Below are density and volume per atom of 17 crystals that contain lithium, calculated with PBEsol using VASP. Mean atomic masses come straight from the formulas, not from the calculations.

| crystal | structure | density (g/cm³) | volume per atom (Å³) | mean atomic mass (u) |
|---|---|---|---|---|
| LiTaO3 | R3c | 7.5 | 10.51 | 47.18 |
| LiBiSe2 | R-3m | 6.6 | 23.40 | 93.47 |
| LiLa2VO6 | Fm-3m | 6.5 | 10.98 | 43.17 |
| Li2AuI3 | P-3m1 | 6.3 | 26.15 | 98.59 |
| Li2RuN2 | P-3m1 | 5.5 | 8.66 | 28.59 |
| LiPdF3 | P6_3/mmc | 4.1 | 13.77 | 34.07 |
| Li3TeH | Pm-3m | 3.5 | 14.27 | 29.89 |
| LiSnBr3 | cubic perovskite | 3.2 | 37.64 | 73.07 |
| Li2Se | antifluorite | 2.9 | 17.52 | 30.95 |
| LiF | P3m1 | 2.2 | 9.97 | 12.97 |
| LiF | zinc blende | 2.2 | 9.97 | 12.97 |
| Li2O | antifluorite | 2.1 | 8.00 | 9.96 |
| Li2S | antifluorite | 1.7 | 15.06 | 15.31 |
| Li3Mg5 | I4/mmm | 1.4 | 20.68 | 17.79 |
| Li2O | Pn-3m | 1.4 | 11.81 | 9.96 |
| LiH | P3_221 | 0.8 | 7.85 | 3.97 |
| LiH | Cmcm | 0.8 | 8.57 | 3.97 |

Crystals with a higher density mostly have a higher mean atomic mass as well. The trend does not hold for LiTaO3 and Li2AuI3. Although the density of LiTaO3 is higher (7.5 g/cm³ versus 6.3 g/cm³), its mean atomic mass is lower (47.18 u versus 98.59 u). Volume per atom explains the result. For Li2AuI3 it is 26.15 Å³, for LiTaO3 only 10.51 Å³, and the difference is large enough that Li2AuI3 is less dense despite its heavier atoms. In Li2O (antifluorite) 2.1 g/cm³, Li2S 1.7 g/cm³, Li2Se 2.9 g/cm³, only one element changes, going down a group, but the density shows no steady direction. LiBiSe2 and LiLa2VO6 match closely in density (6.6 g/cm³, 6.5 g/cm³) and still differ clearly in mean atomic mass (93.47 u, 43.17 u). For the 3 entries that contain hydrogen, the mean density comes to 1.7 g/cm³, while the rest come to 3.8 g/cm³.